### Formation energy, density and lattice parameter a for crystals of space group R-3 that contain iodine

This table holds calculated formation energy, density and lattice parameter a of 7 crystals of space group R-3 that contain iodine. Method: PET-OMat-S+D3(BJ), program: UPET 0.3.1.

| crystal | formation energy (eV/atom) | density (g/cm³) | a (Å) |
|---|---|---|---|
| AsI3 | -0.5310 | 5.2 | 7.078 |
| SbI3 | -0.6762 | 5.2 | 7.379 |
| BiI3 | -0.7879 | 5.8 | 7.513 |
| KBaI3 | -1.9210 | 3.6 | 8.889 |
| LaI3 | -1.8207 | 4.7 | 7.837 |
| PI3 | -0.3901 | 4.6 | 7.008 |
| BiSbI6 | -0.7315 | 5.5 | 7.444 |

Sorted by the lattice parameter a, the crystals stand in exactly the reverse order of the sort by the formation energy. KBaI3 has the largest lattice parameter a in the table, 8.889 Å, and PI3 the smallest, 7.008 Å. In the series PI3 7.008 Å, AsI3 7.078 Å, SbI3 7.379 Å, BiI3 7.513 Å, one element moves down its group and the lattice parameter a rises at each step.